# Lattice parameter c and Grüneisen parameter of crystals of the CdI2 type

Let's start with the table. It has 7 crystals of the CdI2 type, and the lattice parameter c and Grüneisen parameter for each come from calculations with PBEsol in Quantum ESPRESSO.

```
crystal  c (Å)  Grüneisen parameter at 300 K
IrRu2    6.572                         2.428
BaSi2    5.204                         1.160
CuRu2    6.387                         2.048
Ta2C     4.919                         1.401
V2C      4.478                         1.218
CaSi2    4.793                         1.155
PtRu2    6.637                         2.253
```

If you sort by Grüneisen parameter, you'll see that the lattice parameter c mostly goes up along with it, so a larger Grüneisen parameter tends to come with a larger lattice parameter c. Against the trend, IrRu2 has a larger Grüneisen parameter than PtRu2, 2.428 against 2.253, and a lattice parameter c that is smaller, 6.572 Å against 6.637 Å. For Grüneisen parameter, the two ends are IrRu2 at 2.428 and CaSi2 at 1.155.